This table gives the maximum shift of a host atom and outward shift of the neighbours of 13 point defects in crystals that contain tin. The values come from GFN1-xTB calculations run in tblite.

```
crystal    crystal structure                                                       defect  max. shift of a host atom (Å)  mean outward shift of neighbours (Å)
SiGeSn2                 P3m1                  Sn vacancy (next to 4 Sn), cell of 31 atoms                            1.0                                -0.842
GeSn                wurtzite                                 Ge vacancy, cell of 35 atoms                            0.7                                -0.707
Si2GeSn                 P3m1                                 Sn vacancy, cell of 35 atoms                            0.9                                -0.706
Si3GeSn2                P3m1                   Sn vacancy (site 2 of 2), cell of 23 atoms                            0.7                                -0.442
Si7Sn                  P-43m                  Si vacancy (next to 4 Si), cell of 31 atoms                            0.5                                -0.307
SiGeSn                  P3m1  Si-on-Sn antisite (next to 1 Ge and 3 Si), cell of 36 atoms                            0.2                                -0.203
Si2Sn                   P3m1            Si-on-Sn antisite (site 2 of 4), cell of 36 atoms                            0.2                                -0.203
Si3Sn                  P-3m1                          Si-on-Sn antisite, cell of 32 atoms                            0.3                                -0.193
Si3Ge3Sn2                 Pm            Ge-on-Sn antisite (site 1 of 2), cell of 32 atoms                            0.2                                -0.158
SiGe7Sn2                 R3m                   Ge vacancy (site 6 of 7), cell of 29 atoms                            0.1                                -0.071
Si2Ge5Sn                P3m1            Si-on-Ge antisite (site 5 of 5), cell of 32 atoms                            0.1                                -0.040
SiGe2Sn                 P3m1  Ge-on-Si antisite (next to 1 Ge and 3 Sn), cell of 32 atoms                            0.0                                 0.031
Si2Ge3Sn                P3m1            Sn-on-Si antisite (site 2 of 2), cell of 24 atoms                            0.2                                 0.166
```

A larger maximum shift of a host atom tends to go with a smaller outward shift of the neighbours. The rule does not hold for every pair. Against the trend, the outward shift of the neighbours of the Sn-on-Si antisite in Si2Ge3Sn is larger than that of the Ge vacancy in SiGe7Sn2, at 0.166 Å against -0.071 Å. This holds although the maximum shift of a host atom of the Sn-on-Si antisite in Si2Ge3Sn is larger, at 0.2 Å against 0.1 Å. The largest maximum shift of a host atom in the table belongs to the Sn vacancy in SiGeSn2, at 1.0 Å. The smallest belongs to the Ge-on-Si antisite in SiGe2Sn, at 0.0 Å.